# Properties of crystals that contain germanium: minimum direct gap and mean nearest-neighbour distance

The table below lists the minimum direct gap and mean nearest-neighbour distance of 21 crystals that contain germanium, calculated with LDA in CP2K.

```
crystal               minimum direct gap (eV)  mean nearest-neighbour distance (Å)
GeBi2Sb2Te7 (P-3m1)                      0.16                               3.0223
Rb2Ge2Br3Cl3 (P-4m2)                     0.16                               2.8089
Si3Ge12Sn (Pm)                           0.18                               2.4033
GeSb2Te4 (R3m)                           0.20                               2.9575
ScGeSb3Te7 (P3m1)                        0.28                               2.9371
Si3Ge2Sn (Imm2)                          0.32                               2.4060
Si4Ge (I-4m2)                            0.46                               2.3433
ZrSi5Ge2C4 (R3)                          0.90                               1.9826
Si2Ge (Cm)                               0.96                               2.3433
Mg6ZnGeSe8 (C2/m)                        1.30                               2.6933
MgCdGe2P4 (I-4)                          1.39                               2.3615
Si11Ge (P3m1)                            1.42                               2.3350
ZnGeO3 (R3c)                             1.87                               1.8758
ZnGeN2 (Pna2_1)                          2.30                               1.8757
MgGeO3 (P4mm)                            2.67                               1.8395
Ge3N4 (P6_3/m)                           2.76                               1.8122
ZnGeO3 (R-3)                             2.80                               1.8792
ZrGeO4 (I-4m2)                           3.58                               1.9086
GeCO4 (F-43m)                            4.00                               1.4168
GeO2 (C2)                                4.15                               1.7183
Al4GeO8 (C2/m)                           4.19                               1.7806
```

There is a general tendency for the minimum direct gap to be smaller when the mean nearest-neighbour distance is larger. The tendency does not hold for Mg6ZnGeSe8 and Si4Ge: Mg6ZnGeSe8 has the larger mean nearest-neighbour distance of the two, 2.6933 Å against 2.3433 Å, but its minimum direct gap, 1.30 eV, is larger than that of Si4Ge, 0.46 eV. A further exception is MgCdGe2P4, whose mean nearest-neighbour distance of 2.3615 Å is larger than the 1.9826 Å of ZrSi5Ge2C4, yet whose minimum direct gap of 1.39 eV is larger than that of ZrSi5Ge2C4 (0.90 eV).